In the table, 12 crystals that contain oxygen appear with their electronic permittivity, effective hole mass, birefringence and formation energy. Each value was calculated with r2SCAN in the unnamed plane-wave code.

```
crystal    structure  electronic relative permittivity  hole mass (mₑ)  birefringence, extraordinary less ordinary index  formation energy (eV/atom)
Na2WO4        spinel                             2.733            5.05                                              0.00                       -2.34
BaO2          I4/mmm                             3.357            2.87                                              0.07                       -2.09
HfSiO4      I4_1/amd                             3.707            2.38                                              0.05                       -3.46
LaYV2O8          I-4                             4.554            2.30                                             -0.08                       -3.26
ZnSiO3           R3c                             3.722            1.98                                             -0.03                       -2.26
La2O3           Ia-3                             3.991            1.77                                              0.00                       -3.68
LuGaO3          R-3c                             4.251            1.43                                             -0.07                       -2.88
ThO2        fluorite                             4.509            1.23                                              0.00                       -4.20
Sr4CaO5         I4/m                             3.523            0.91                                              0.00                       -3.01
SiPb2O4       I4/mmm                             5.988            0.82                                             -0.26                       -1.80
YGaCO         P6_3mc                             7.162            0.47                                             -0.35                       -1.55
Ba2TaAsO6      Fm-3m                             5.738            0.32                                              0.00                       -2.67
```

- On the whole, the electronic permittivity was lower where the birefringence was higher.
- For HfSiO4 compared with Na2WO4, the tendency was reversed. The birefringence was 0.05 against 0.00, while the electronic permittivity was 3.707 against 2.733, so HfSiO4 had the higher birefringence and still the higher electronic permittivity.
- The birefringence was highest for BaO2 and lowest for YGaCO, with values of 0.07 and -0.35.